Grüneisen parameter and formation energy of crystals that contain phosphorus

The Grüneisen parameter and formation energy given here for 6 crystals that contain phosphorus are calculated values (PBEsol, VASP 6.6.1).

```
crystal,structure,Grüneisen parameter at 300 K,formation energy (eV/atom)
B3SbAsP,Cm,0.8,0.03
AlB2SbP2,P3m1,0.7,0.02
In2AsP,R3m,0.7,-0.19
InBPN,R3m,0.9,-0.23
GaInP2,P3m1,0.6,-0.26
Li2CuP,P6_3/mmc,1.1,-0.58
```

The data give no indication of a systematic dependence of the Grüneisen parameter on the formation energy. Grouping the table by whether the crystals contain boron gives a mean formation energy of -0.06 eV/atom for those 3 crystals and -0.34 eV/atom for the others. The formation energy ranges from -0.58 eV/atom for Li2CuP to 0.03 eV/atom for B3SbAsP.